Table of distance to the site's neighbours and change in volume per atom for manganese-doped crystals that contain silicon

Listed here are 8 manganese-doped crystals that contain silicon with their distance to the site's neighbours and change in volume per atom. The values were calculated with PBEsol, using Quantum ESPRESSO.

```
crystal       crystal structure                      defect  mean distance to neighbours (Å)  change in volume (%)
CoNiSi             half-Heusler  Mn-doped, cell of 24 atoms                            2.276                 -0.36
NiSi2                  fluorite  Mn-doped, cell of 24 atoms                            2.286                 -0.96
MoSi2                    P6_222  Mn-doped, cell of 27 atoms                            2.559                 -1.20
Ru4Si3Ge                     R3  Mn-doped, cell of 32 atoms                            2.662                 -0.76
CrCo2Si                 Heusler  Mn-doped, cell of 32 atoms                            2.410                 -0.02
CoSi2                  fluorite  Mn-doped, cell of 24 atoms                            2.327                  1.07
Zr3Ta3Mo2Si4               Amm2  Mn-doped, cell of 24 atoms                            3.013                 -0.34
Si3Ge5                      R3m  Mn-doped, cell of 32 atoms                            2.394                  0.24
```

Of the crystals listed, Mn-doped Zr3Ta3Mo2Si4 has the largest distance to the site's neighbours, at 3.013 Å, and Mn-doped CoNiSi the smallest, at 2.276 Å. Sorting the crystals by change in volume per atom leaves the distance to the site's neighbours without any clear pattern.